I ran PET-OMat-S+D3(BJ) calculations in UPET 0.3.1 for 14 sheets that contain sulfur, and the table gives the resulting mean nearest-neighbour distance, energy above the bulk and layer spacing.

| crystal | form | mean nearest-neighbour distance (Å) | energy above the bulk (J/m²) | layer spacing (Å) |
|---|---|---|---|---|
| Bi2S3 | 3 layers | 2.777 | 0.33 | 9.18 |
| In4Te2SeS | 2 layers | 2.671 | 0.31 | 8.51 |
| In2S3 | 2 layers | 2.583 | 0.35 | 8.85 |
| HfS2 | 4 layers | 2.538 | 0.43 | 5.74 |
| PtSnSe3S | 2 layers | 2.505 | 0.51 | 5.39 |
| WSeS | 5 layers | 2.452 | 0.57 | 6.31 |
| HfTiS4 | 2 layers | 2.447 | 0.47 | 5.66 |
| GaInS2 | 3 layers | 2.446 | 0.31 | 7.87 |
| Zr2Se3S3 | 2 layers | 2.417 | 0.39 | 8.96 |
| Pt4SeS7 | 2 layers | 2.397 | 0.64 | 4.80 |
| PtS2 | 4 layers | 2.389 | 0.64 | 4.72 |
| ZrHfS6 | 2 layers | 2.333 | 0.39 | 8.78 |
| ZrTiS6 | 2 layers | 2.293 | 0.42 | 8.70 |
| Cu2SO4 | 2 layers | 1.604 | 0.59 | 3.60 |

Of all the crystals in the table, Bi2S3 came out with the largest layer spacing, 9.18 Å, while Cu2SO4 came out with the smallest layer spacing, 3.60 Å. The energy above the bulk and the layer spacing tended to move in opposite directions: where the energy above the bulk was higher, the layer spacing was mostly smaller. Zr2Se3S3 and In4Te2SeS did not fit this. The energy above the bulk of Zr2Se3S3 was higher (0.39 J/m² against 0.31 J/m²), but its layer spacing was larger, 8.96 Å against 8.51 Å.